### Data on crystals of two elements: volume per atom, elastic constant C44 and elastic constant C11

This table collects the calculated volume per atom, elastic constant C44 and elastic constant C11 of 10 crystals of two elements. All values come from CHGNet 0.3.0 calculations carried out in the chgnet package.

```json
[
  {"crystal": "LiGa (Fd-3m)", "volume per atom (Å³)": 15.4, "C44 (GPa)": 5.12, "C11 (GPa)": 18},
  {"crystal": "TlAs (zinc blende)", "volume per atom (Å³)": 31.6, "C44 (GPa)": 4.83, "C11 (GPa)": 32},
  {"crystal": "HgSe (zinc blende)", "volume per atom (Å³)": 30.9, "C44 (GPa)": 3.96, "C11 (GPa)": 46},
  {"crystal": "YHg (CsCl type)", "volume per atom (Å³)": 26.0, "C44 (GPa)": 11.61, "C11 (GPa)": 67},
  {"crystal": "Si2Ge (P3m1)", "volume per atom (Å³)": 21.5, "C44 (GPa)": 5.01, "C11 (GPa)": 86},
  {"crystal": "Fe3Sn (Cu3Au type)", "volume per atom (Å³)": 13.9, "C44 (GPa)": 41.20, "C11 (GPa)": 132},
  {"crystal": "HfCd2 (cubic Laves)", "volume per atom (Å³)": 21.1, "C44 (GPa)": 31.84, "C11 (GPa)": 170},
  {"crystal": "AlCo (CsCl type)", "volume per atom (Å³)": 11.6, "C44 (GPa)": 67.80, "C11 (GPa)": 225},
  {"crystal": "GeO2 (P4_2/mnm)", "volume per atom (Å³)": 9.7, "C44 (GPa)": 111.95, "C11 (GPa)": 228},
  {"crystal": "AlRu (CsCl type)", "volume per atom (Å³)": 13.5, "C44 (GPa)": 44.99, "C11 (GPa)": 264}
]
```

The volumes per atom and elastic constants C44 broadly run in opposite directions: crystals with a larger volume per atom mostly show a lower elastic constant C44. One departure from the tendency involves TlAs and HgSe. Although TlAs has the larger volume per atom of the two, at 31.6 Å³ against 30.9 Å³, its elastic constant C44 of 4.83 GPa is higher than the 3.96 GPa of HgSe.